Log entry, crystals of space group I-42d: band gap, mean nearest-neighbour distance and maximum zone-centre phonon frequency without LO shift

The table below lists the band gap, mean nearest-neighbour distance and maximum zone-centre phonon frequency without LO shift of 13 crystals of space group I-42d, all calculated with HSE06 in the unnamed plane-wave code.

\begin{tabular}{lrrr}
\hline
crystal & band gap (eV) & mean nearest-neighbour distance (Å) & max. phonon at Γ, no LO shift (cm⁻¹) \\
\hline
AlAgTe2 & 2.1 & 2.68 & 317.23 \\
AlAuTe2 & 1.2 & 2.67 & 315.66 \\
AlCuTe2 & 2.2 & 2.61 & 324.50 \\
SiPbAs2 & 0.3 & 2.52 & 410.24 \\
GeSnP2 & 0.0 & 2.46 & 372.87 \\
CuBiS2 & 1.1 & 2.45 & 280.33 \\
CdSiAs2 & 1.4 & 2.44 & 395.18 \\
SiPbP2 & 0.3 & 2.42 & 505.11 \\
SiSnP2 & 0.0 & 2.40 & 499.69 \\
CuInS2 & 1.3 & 2.38 & 327.38 \\
LiGaS2 & 4.2 & 2.32 & 374.99 \\
CuBSe2 & 2.4 & 2.16 & 610.03 \\
SiO2 & 7.6 & 1.61 & 1153.95 \\
\hline
\end{tabular}

Of all the entries, SiO2 has the highest maximum zone-centre phonon frequency without LO shift, at 1153.95 cm⁻¹, and CuBiS2 has the lowest, at 280.33 cm⁻¹. Where the mean nearest-neighbour distance is larger, the maximum zone-centre phonon frequency without LO shift is usually lower. Take SiPbAs2 (mean nearest-neighbour distance 2.52 Å, maximum zone-centre phonon frequency without LO shift 410.24 cm⁻¹) and CuInS2 (mean nearest-neighbour distance 2.38 Å, maximum zone-centre phonon frequency without LO shift 327.38 cm⁻¹). The first has the larger mean nearest-neighbour distance, but its maximum zone-centre phonon frequency without LO shift is higher, which goes against the trend. AlCuTe2 and CuBiS2 likewise do not follow the tendency. Although AlCuTe2 has the larger mean nearest-neighbour distance of the two (2.61 Å versus 2.45 Å), AlCuTe2 has a higher maximum zone-centre phonon frequency without LO shift, with 324.50 cm⁻¹ versus 280.33 cm⁻¹ for CuBiS2. For AlCuTe2 324.50 cm⁻¹, AlAgTe2 317.23 cm⁻¹, AlAuTe2 315.66 cm⁻¹, where one element steps down its group, the maximum zone-centre phonon frequency without LO shift drops steadily from one member to the next.